This table holds calculated values for 17 films that contain nickel. It gives their surface energy and mean nearest-neighbour distance. SevenNet-l3i5 in SevenNet 0.13.0 was used.

| crystal | crystal structure | film | surface energy (J/m²) | mean nearest-neighbour distance (Å) |
|---|---|---|---|---|
| ZrNiP2(100) | P4/nmm | 7.2 Å | 1.24 | 2.365 |
| Al2NiRu(110) | P4/mmm | 10.5 Å | 1.78 | 2.495 |
| NiSi(001) | Pnma | 13.8 Å | 1.68 | 2.289 |
| TiNiO3(0001) | R-3 | 9.0 Å | 1.58 | 1.885 |
| NiCu2(001) | I4/mmm | 10.6 Å | 1.46 | 2.495 |
| CoNiSi4(101) | P4/mmm | 6.2 Å | 1.30 | 2.294 |
| ZnCdNiSn(11-20) | P3m1 | 8.4 Å | 0.69 | 2.523 |
| Al2NiPt(110) | P4/mmm | 4.2 Å | 1.28 | 2.428 |
| NiRhAs(100) | P4/nmm | 7.1 Å | 1.17 | 2.388 |
| CoNiIrSi6(100) | I4mm | 7.7 Å | 1.31 | 2.321 |
| Ni2Pt(100) | Immm | 4.0 Å | 2.23 | 2.438 |
| CoNi(110) | P4/mmm | 3.4 Å | 2.05 | 2.348 |
| SrNi2As2(100) | I4/mmm | 6.2 Å | 0.84 | 2.473 |
| Zr2HfAl3Ni3(010) | Amm2 | 5.9 Å | 1.74 | 2.526 |
| Fe3Ni(110) | Fm-3m | 6.0 Å | 2.15 | 2.432 |
| Ti2Ni2SiGe(100) | Pmn2_1 | 7.3 Å | 1.90 | 2.401 |
| MnAlNi(11-20) | P6_3/mmc | 6.2 Å | 1.84 | 2.423 |

The largest value of the mean nearest-neighbour distance is 2.526 Å, for Zr2HfAl3Ni3(010). The smallest is 1.885 Å, for TiNiO3(0001). In this table, the mean nearest-neighbour distance does not follow the surface energy in any clear way.